**Films with (10-10) faces that contain carbon: electron affinity and band gap**

The electron affinity and band gap given here for 6 films with (10-10) faces that contain carbon come from PBEsol calculations in GPAW 26.7.0.

```
crystal        crystal structure              film  electron affinity (eV)  band gap (eV)
BaP2C(10-10)                R-3m             6.0 Å                    3.50          0.169
SnC(10-10)              wurtzite  12.3 Å, H-capped                    2.80          1.640
NbSiC2(10-10)             P6_3mc             5.5 Å                    4.97          0.154
SiC(10-10)              wurtzite   8.0 Å, H-capped                    2.15          2.812
GeC(10-10)              wurtzite  14.0 Å, H-capped                    1.90          2.437
C(10-10)                P6_3/mmc   6.5 Å, H-capped                    0.90          2.314
```

SiC(10-10) has the largest band gap in the table (2.812 eV), NbSiC2(10-10) the smallest band gap (0.154 eV). As a rule, the band gap is smaller where the electron affinity is larger. SiC(10-10) is an exception: its electron affinity is larger than that of C(10-10) (2.15 eV against 0.90 eV), yet its band gap is larger (2.812 eV against 2.314 eV).